### Results for crystals that contain indium: band gaps

We calculated the band gaps of 9 crystals that contain indium with HSE06 in VASP 6.6.1 and give the results in the table. Before these calculations, the structures had been relaxed with PBEsol. The mean atomic mass needs no calculation of the crystal. It is fixed by the chemical formula.

```
crystal      structure  mean atomic mass (u)  band gap (eV)
InCuO2            R-3m                  52.6            1.7
AlGaIn2S6        P-6m2                  51.9            1.4
Sc2InN3           Pmmm                  41.1            1.8
GaInSbP             Cm                  84.3            1.1
In6Sb4AsP         P3m1                 106.8            0.0
In3Ag3TeSe5         Cm                  99.2            0.0
ScInSeS            R3m                  67.7            0.5
AlIn3S4             Pm                  62.5            2.1
YSc2In3N6         P3m1                  50.6            2.4
```

Sorting by band gap roughly sorts by mean atomic mass as well, but in the opposite direction. This does not hold for AlIn3S4 against AlGaIn2S6. With 2.1 eV its band gap is larger than the 1.4 eV of AlGaIn2S6, but its mean atomic mass is higher: 62.5 u compared with 51.9 u.